Ionisation energy, minimum direct gap and electron affinity for a set of films with (010) faces that contain nitrogen

We report the ionisation energy, minimum direct gap and electron affinity of 12 films with (010) faces that contain nitrogen. The values were obtained from PBEsol calculations in VASP. The crystal structures had been relaxed beforehand with a different method, PBE.

| crystal | crystal structure | film | ionisation energy (eV) | minimum direct gap (eV) | electron affinity (eV) |
|---|---|---|---|---|---|
| Ge2SnN4(010) | P2_1/m | 6.4 Å | 6.05 | 0.57 | 5.48 |
| Ge2N2O(010) | Cmc2_1 | 11.7 Å | 6.67 | 1.61 | 5.06 |
| ZnGeN2(010) | Pna2_1 | 9.7 Å | 6.04 | 1.53 | 4.54 |
| SiGeN2O(010) | Cc | 8.5 Å | 6.61 | 2.26 | 4.39 |
| GeSnN2(010) | Ima2 | 11.7 Å | 4.51 | 1.08 | 3.93 |
| Si2N2O(010) | Cmc2_1 | 5.5 Å | 6.42 | 2.67 | 3.91 |
| YIn2N3(010) | Immm | 9.7 Å | 4.16 | 0.32 | 3.83 |
| Sc3Al2N5(010) | Immm | 8.9 Å | 3.96 | 0.64 | 3.32 |
| Lu2YN3(010) | Immm | 9.6 Å | 3.33 | 0.21 | 3.12 |
| Sc3AlN4(010) | C2/m | 7.8 Å | 3.53 | 0.62 | 2.92 |
| YSc2N3(010) | Immm | 4.7 Å | 3.18 | 0.45 | 2.73 |
| YSc2AlN4(010) | C2/m | 8.0 Å | 3.43 | 0.95 | 2.51 |

The minimum direct gap is largest for Si2N2O(010) and smallest for Lu2YN3(010). There is a tendency for the ionisation energy to be higher where the minimum direct gap is larger. The tendency does not hold for YSc2AlN4(010) and Ge2SnN4(010). Although YSc2AlN4(010) has a larger minimum direct gap, 0.95 eV compared with 0.57 eV, its ionisation energy of 3.43 eV is lower than the 6.05 eV of Ge2SnN4(010).